### Crystals of space group Cmcm compared by maximum atomic spin moment and band gap

The table lists the maximum atomic spin moment and band gap of 10 crystals of space group Cmcm, all calculated with SCAN in VASP. All structures had been relaxed with r2SCAN before the properties were calculated with a different method.

| crystal | max. spin moment of an atom (μB) | band gap (eV) |
|---|---|---|
| MnSO4 | 4.60 | 2.6 |
| CrPO4 | 2.84 | 2.1 |
| NbCrO4 | 2.82 | 2.1 |
| VCrO4 | 2.79 | 1.7 |
| CrAsO4 | 2.83 | 1.7 |
| VSe | 2.49 | 1.4 |
| CrSbO4 | 2.81 | 1.1 |
| TaFeO4 | 4.17 | 0.9 |
| VFeO4 | 4.14 | 0.8 |
| MnCu2Sn | 3.92 | 0.0 |

Knowing the maximum atomic spin moment of one of these crystals tells us little about its band gap. The band gap ranges from 0.0 eV for MnCu2Sn up to 2.6 eV for MnSO4.